Table of band gap and surface energy for films with (101) faces that contain oxygen

Here are band gap and surface energy for 7 films with (101) faces that contain oxygen. The calculations used r2SCAN and were carried out in GPAW 26.7.0.

```
crystal       crystal structure    film  band gap (eV)  surface energy (J/m²)
CuO(101)               P4_2/mmc   7.6 Å          0.000                   0.81
Bi2TeO2(101)             I4/mmm  11.4 Å          0.860                   0.41
Bi2SeO2(101)             I4/mmm   3.7 Å          1.911                   0.37
GeO2(101)                rutile   9.7 Å          2.212                   1.84
Hf2N2O(101)              I4/mmm  11.2 Å          2.753                   1.17
NaReO4(101)              I4_1/a   9.8 Å          4.093                   0.23
CaWO4(101)               I4_1/a   9.5 Å          4.696                   0.70
```

The band gap ranges from 0.000 eV for CuO(101) to 4.696 eV for CaWO4(101). Sorting by surface energy gives no clear order in band gap.